# Crystals of space group Cm: band gap, mean nearest-neighbour distance and density

For 10 crystals of space group Cm we calculated the band gap, mean nearest-neighbour distance and density with PBEsol in VASP, and the results are gathered in the table below.

```
crystal       band gap (eV)  mean nearest-neighbour distance (Å)  density (g/cm³)
CdH2O2                 1.57                               1.2441             4.95
Ga3B3As2N4             1.55                               1.7662             5.58
Si3SnC4                1.87                               1.9165             4.48
Si5GePbC5              0.00                               1.9611             5.13
Mg2Zn3O5               1.49                               1.9699             4.55
Ti5GeSnC5              0.00                               2.0929             5.82
Al2In6SbAsP6           0.48                               2.4628             4.61
Al2Ga4Sb3As3           0.00                               2.5080             4.94
Ga5In2Sb5P2            0.00                               2.5353             5.41
GaIn5SbAs5             0.00                               2.5929             5.58
```

Si5GePbC5 and Mg2Zn3O5 have nearly the same mean nearest-neighbour distance, 1.9611 Å and 1.9699 Å, yet their band gap differs clearly, at 0.00 eV and 1.49 eV. Crystals with a larger mean nearest-neighbour distance mostly have a smaller band gap, although the trend is not strict.

One exception to this is Al2In6SbAsP6, which has a larger mean nearest-neighbour distance than Si5GePbC5 (2.4628 Å against 1.9611 Å), yet its band gap of 0.48 eV is larger than the 0.00 eV of Si5GePbC5. For the 4 crystals that contain antimony, the band gap averages 0.12 eV, whereas the other crystals come to 1.08 eV on average.